Crystals that contain titanium: effective electron masses

The effective electron masses tabulated here were calculated for 10 crystals that contain titanium. The calculations used mBJ and were run in VASP. Prior to these calculations, all structures had been relaxed using PBE. Of the quantities tabulated, only the mean atomic mass is obtained from the formula rather than calculated.

| crystal | structure | mean atomic mass (u) | electron mass (mₑ) |
|---|---|---|---|
| ZrTiO4 | P4/nbm | 34 | 4.09 |
| TiO2 | P6_222 | 27 | 1.41 |
| KLaTi2O6 | Amm2 | 37 | 1.31 |
| ZrTiPb2O6 | Amm2 | 65 | 1.19 |
| SrHfTiPbO6 | Pmmm | 62 | 1.10 |
| SrTiO3 | P4mm | 37 | 0.83 |
| Sr2TiSnO6 | I4/m | 44 | 0.59 |
| TiPtSi | half-Heusler | 90 | 0.57 |
| Ba3Ti2PbO9 | Amm2 | 57 | 0.53 |
| TiSnPb2O6 | P4mm | 68 | 0.52 |

In terms of effective electron mass, ZrTiO4 (4.09 mₑ) and TiSnPb2O6 (0.52 mₑ) mark the two ends of the range. On balance, a larger effective electron mass goes with a lower mean atomic mass in this set. ZrTiPb2O6 and Sr2TiSnO6 illustrate an exception: the effective electron mass of ZrTiPb2O6 (1.19 mₑ) is larger than that of Sr2TiSnO6 (0.59 mₑ), but the mean atomic mass of ZrTiPb2O6 (65 u) is higher than that of Sr2TiSnO6 (44 u).